For 18 point defects in crystals that contain tantalum, the distance to the site's neighbours, substitution energy and change in volume per atom were calculated with PBEsol. The calculations were run in VASP 6.6.1, and the results are collected in the table.

```
crystal,crystal structure,defect,mean distance to neighbours (Å),substitution energy (eV),change in volume (%)
LiTa2AgO6,R3,"W-doped, cell of 40 atoms",1.9470,3.21,-0.09
TaNbO5,Pm,"Ti-doped, cell of 28 atoms",1.9779,1.20,-0.67
TaSiC2,P3m1,"Ga-doped, cell of 36 atoms",2.0638,0.80,0.97
ZrTiTaN3,P3m1,"W-doped, cell of 24 atoms",2.1936,1.88,-0.22
TaNbN2,Pmm2,"C-doped, cell of 24 atoms",2.2167,1.89,0.36
ZrTaC2,R-3m,"Ti-doped, cell of 28 atoms",2.2224,-0.32,-0.46
HfTaNb2C4,P4/mmm,"Ti-doped, cell of 32 atoms",2.2296,-0.56,-0.44
TaC,rock salt,"Sn-doped, cell of 32 atoms",2.2523,5.49,1.25
ScTaC2,R-3m,"Pb-doped, cell of 28 atoms",2.3720,8.17,2.84
Sr3Hf2TaO9,P4/mmm,"Cl-doped, cell of 30 atoms",2.4368,4.86,4.07
ScTaB4,Pmmm,"Zr-doped, cell of 24 atoms",2.4722,0.11,0.73
ZrTaB4,P6/mmm,"Hf-doped, cell of 24 atoms",2.5044,0.02,-0.42
LiTaO3,R3c,"Pb-doped, cell of 40 atoms",2.5140,4.56,5.85
TaCo3,Cu3Au type,"Zr-doped, cell of 32 atoms",2.5783,0.37,0.75
TaTeF2,P4/mmm,"Sb-doped, cell of 32 atoms",2.6935,0.60,-0.25
TaNbCo4,F-43m,"W-doped, cell of 24 atoms",2.7583,0.55,-0.57
Ta3Nb,Fm-3m,"Ti-doped, cell of 32 atoms",2.8391,0.15,-0.25
Ta6ZnNi,Pm-3,"Mg-doped, cell of 32 atoms",2.8899,1.11,0.79
```

When the crystals are compared by change in volume per atom, those with the larger values are mostly found to have a higher substitution energy too. Zr-doped ScTaB4 and Ti-doped TaNbO5 go against this. Although the change in volume per atom of Zr-doped ScTaB4 (0.73 %) is larger than that of Ti-doped TaNbO5 (−0.67 %), a lower substitution energy is obtained for Zr-doped ScTaB4: 0.11 eV against 1.20 eV. The 4 crystals that contain oxygen have a mean change in volume per atom of 2.29 %, the others one of 0.36 %. For Pb-doped LiTaO3, a change in volume per atom of 5.85 % is calculated, which is the largest in the table. The smallest change in volume per atom is that of Ti-doped TaNbO5, −0.67 %.

The energies listed are for neutral defects. Atoms removed or added are exchanged with the pure elements.